Results for crystals that contain scandium: density and volume per atom

For this table we calculated the density and volume per atom of 14 crystals that contain scandium, using LDA as implemented in VASP. Unlike the other columns, the mean atomic mass is worked out from the formula alone.

| crystal | density (g/cm³) | mean atomic mass (u) | volume per atom (Å³) |
|---|---|---|---|
| ScAl15N16 (P3m1) | 3.35 | 21.06 | 10.45 |
| ScB2 (cubic Laves) | 4.04 | 22.19 | 9.11 |
| ScAl2 (cubic Laves) | 3.17 | 32.97 | 17.26 |
| YScO3 (P6_3/mmc) | 4.66 | 36.37 | 12.97 |
| ScSi (R-3m) | 3.33 | 36.52 | 18.23 |
| NaSc3 (Cu3Au type) | 2.76 | 39.46 | 23.75 |
| ScCu (CsCl type) | 5.66 | 54.25 | 15.91 |
| Ba2ScCuO4 (P4/mmm) | 5.69 | 55.89 | 16.32 |
| ScGe (Cmcm) | 5.41 | 58.79 | 18.05 |
| Sc3In (Cu3Au type) | 4.88 | 62.42 | 21.22 |
| YSc (WC type) | 4.23 | 66.93 | 26.26 |
| ScZr (WC type) | 5.13 | 68.09 | 22.03 |
| LuSc3 (Cu3Au type) | 5.55 | 77.46 | 23.19 |
| NaScTe2 (P4/mmm) | 5.26 | 80.79 | 25.49 |

The largest volume per atom in this set belongs to YSc (26.26 Å³). The smallest belongs to ScB2 (9.11 Å³). As a rule of thumb for this set, the larger the volume per atom, the higher the mean atomic mass, with some exceptions. An example that goes the other way: the volume per atom of ScSi (18.23 Å³) is larger than that of Ba2ScCuO4 (16.32 Å³), and still ScSi has a lower mean atomic mass, 36.52 u compared with 55.89 u. NaSc3 and ScGe also go against the tendency: NaSc3 has the larger volume per atom of the two (23.75 Å³ against 18.05 Å³), yet its mean atomic mass is lower (39.46 u against 58.79 u).